# Calculated minimum direct gap and surface energy of films that contain phosphorus

The following table gives minimum direct gap and surface energy for 9 films that contain phosphorus. The values were obtained with PBEsol, as implemented in ABINIT 10.8.3.

```
crystal          crystal structure    film  minimum direct gap (eV)  surface energy (J/m²)
AlPO4(100)                     I-4  10.1 Å                      3.9                    1.1
AlP(110)               zinc blende   3.9 Å                      2.3                    0.8
RbTiPBr2(11-20)              P-6m2   6.3 Å                      1.4                    0.2
GaInP2(100)                 Pmn2_1   8.0 Å                      1.3                    0.7
Li4PCl(11-20)                 R-3m   6.3 Å                      1.2                    0.5
Li3P(10-10)               P6_3/mmc   3.6 Å                      0.9                    0.9
AlBP2(11-20)                   R3m   8.8 Å                      0.8                    0.8
GaP(110)               zinc blende   5.8 Å                      0.8                    0.9
K4HgP2(11-20)                 R-3m  14.0 Å                      0.6                    0.3
```

Within this set, knowing the surface energy of a crystal says little about its minimum direct gap. The minimum direct gap ranges from 0.6 eV for K4HgP2(11-20) to 3.9 eV for AlPO4(100).